Mean nearest-neighbour distance, Young's modulus and transverse speed of sound of crystals of four elements

Here we look at 7 crystals of four elements. The table shows their mean nearest-neighbour distance, Young's modulus and transverse speed of sound. We calculated these values with MACE-MPA-0, using MACE 0.3.16.

| crystal | mean nearest-neighbour distance (Å) | Young's modulus (GPa) | transverse speed of sound (km/s) |
|---|---|---|---|
| GaB2As2P (P3m1) | 2.0741 | 129 | 3.25 |
| Sc3Al2InN6 (C2/m) | 2.1178 | 318 | 5.04 |
| MnCu2PbS4 (I-42m) | 2.3232 | 25 | 1.31 |
| AlGaAg2Se4 (I-4) | 2.4952 | 43 | 1.77 |
| TiAlCoIr (Pmmm) | 2.6015 | 193 | 2.67 |
| MgHgSn2As4 (I-4) | 2.6552 | 36 | 1.55 |
| LuYBiP (R3m) | 2.8779 | 84 | 2.01 |

Let us start with the transverse speed of sound. Sc3Al2InN6 has the highest transverse speed of sound in the table, at 5.04 km/s. MnCu2PbS4 has the lowest, at 1.31 km/s. Now compare the transverse speed of sound with the Young's modulus. Crystals with a higher transverse speed of sound mostly have a higher Young's modulus as well. This is a tendency, not a strict rule.

Here is one exception. The transverse speed of sound of GaB2As2P is 3.25 km/s, and that of TiAlCoIr is 2.67 km/s. So GaB2As2P has the higher transverse speed of sound. But the Young's modulus of GaB2As2P is lower: 129 GPa, compared with 193 GPa for TiAlCoIr. The table contains 3 crystals that contain aluminium. For these, the mean transverse speed of sound comes to 3.16 km/s. For all others it comes to 2.03 km/s.